Calculated values of work function, mean nearest-neighbour distance and density of states near the Fermi level for films that contain tungsten

Using PBE in the unnamed plane-wave code, we calculate the work function, mean nearest-neighbour distance and density of states near the Fermi level for each of 8 films that contain tungsten. The table shows the values.

\begin{tabular}{lrrrrr}
\hline
crystal & crystal structure & film & work function (eV) & mean nearest-neighbour distance (Å) & DOS within 0.2 eV of the Fermi level (states/eV per atom) \\
\hline
W2MoSi6(100) & Fmmm & 9.1 Å & 4.3 & 2.54 & 0.513 \\
Tl2WCl6(110) & Fm-3m & 14.2 Å & 4.6 & 2.60 & 1.261 \\
HfVWC3(11-20) & P3m1 & 7.8 Å & 3.9 & 2.05 & 0.447 \\
W3Mo(010) & Cmmm & 4.5 Å & 4.5 & 2.59 & 0.942 \\
TiCu2W(001) & – & 12 Å, W at the surface & 4.9 & 2.60 & 0.915 \\
Zr3TiRuW2Si2(010) & – & 12 Å, Ti at the surface & 3.6 & 2.58 & 0.895 \\
WGe(001) & P2\_13 & 7.5 Å & 4.3 & 2.54 & 0.534 \\
HfW5N6(10-10) & P-31m & 8.6 Å & 4.1 & 2.11 & 0.519 \\
\hline
\end{tabular}

As a tendency, the table pairs a larger mean nearest-neighbour distance with a higher density of states near the Fermi level. The tendency does not hold for W2MoSi6(100) and HfW5N6(10-10). Although W2MoSi6(100) has the larger mean nearest-neighbour distance of the two, 2.54 Å against 2.11 Å, its density of states near the Fermi level of 0.513 states/eV per atom is lower than the 0.519 states/eV per atom of HfW5N6(10-10).